**Computed shear modulus, longitudinal speed of sound, formation energy and transverse speed of sound for a set of crystals of three elements**

For each of the 12 crystals of three elements below, the shear modulus, longitudinal speed of sound, formation energy and transverse speed of sound were calculated with PET-OMAD-S, using UPET.

| crystal | structure | shear modulus (GPa) | longitudinal speed of sound (km/s) | formation energy (eV/atom) | transverse speed of sound (km/s) |
|---|---|---|---|---|---|
| TaNbIr6 | Fm-3m | 198 | 5.34 | -0.65 | 3.129 |
| Ti2Nb4C3 | P-3m1 | 65 | 6.10 | -0.61 | 3.068 |
| Si4GeSn3 | P-43m | 32 | 4.86 | 0.13 | 2.693 |
| SiGe10Sn | Pm | 36 | 4.60 | 0.03 | 2.624 |
| NaLi5Sb2 | P3m1 | 20 | 4.16 | -0.60 | 2.554 |
| ZrSi2Ge3 | Cm | 29 | 4.76 | -0.03 | 2.418 |
| HfTaC2 | R3m | 60 | 4.98 | -0.19 | 2.355 |
| Sr2HgH6 | I4/mmm | 20 | 3.39 | -0.31 | 1.868 |
| RhSb2Se8 | P-1 | 20 | 3.39 | -0.15 | 1.780 |
| HgZnTe2 | P3m1 | 16 | 3.04 | -0.25 | 1.507 |
| Y3In2Ag | P-3m1 | 14 | 3.42 | -0.47 | 1.420 |
| GaCd3Pt2 | Pn-3m | 11 | 3.26 | -0.23 | 1.028 |

The shear modulus is highest for TaNbIr6, at 198 GPa, and lowest for GaCd3Pt2, at 11 GPa. The longitudinal speed of sound and the shear modulus tend to go up and down together across the table. Compare Sr2HgH6 and Y3In2Ag: the shear modulus is higher for Sr2HgH6 (20 GPa as opposed to 14 GPa), yet the longitudinal speed of sound of Sr2HgH6 is lower, at 3.39 km/s against 3.42 km/s.